**Table of mean nearest-neighbour distance and surface energy for films with (010) faces**

The mean nearest-neighbour distance and surface energy shown here for 13 films with (010) faces come from rigid-ion Morse calculations run in LAMMPS 22 Jul 2025.

```
crystal       crystal structure    film  mean nearest-neighbour distance (Å)  surface energy (J/m²)
ZrO2(010)                Pca2_1  10.2 Å                                 2.08                   2.84
ZrTiO4(010)                P2/c  11.0 Å                                 1.92                   2.83
ZrGeO4(010)              P2_1/m   5.6 Å                                 1.85                   2.11
Mg3ZnO4(010)               C2/m   6.0 Å                                 2.02                   1.98
SiGeO4(010)              P2_1/c   8.7 Å                                 1.71                   1.89
SnSiO4(010)                Cmmm   6.5 Å                                 1.81                   1.79
TiSiO4(010)                Cmmm  12.7 Å                                 1.80                   1.69
TiGeO4(010)                Cmmm   6.5 Å                                 1.83                   1.59
SrCa3O4(010)               C2/m   5.2 Å                                 2.38                   1.34
GeO2(010)                  Pbcn   5.4 Å                                 1.76                   1.32
MgZnO2(010)              Pmc2_1  22.4 Å                                 1.96                   1.22
Mg5ZnO6(010)               Cmmm   6.3 Å                                 2.10                   1.10
Mg2ZnO3(010)               Immm   6.4 Å                                 2.10                   1.07
```

Surface energy ranges from 1.07 J/m² for Mg2ZnO3(010) to 2.84 J/m² for ZrO2(010). For this set of crystals, mean nearest-neighbour distance and surface energy vary without any clear connection. A similar mean nearest-neighbour distance does not imply a similar surface energy: ZrO2(010) and Mg2ZnO3(010) have 2.08 Å and 2.10 Å, but 2.84 J/m² and 1.07 J/m². Surface energy averages 2.59 J/m² among the 3 crystals that contain zirconium and 1.50 J/m² among the others.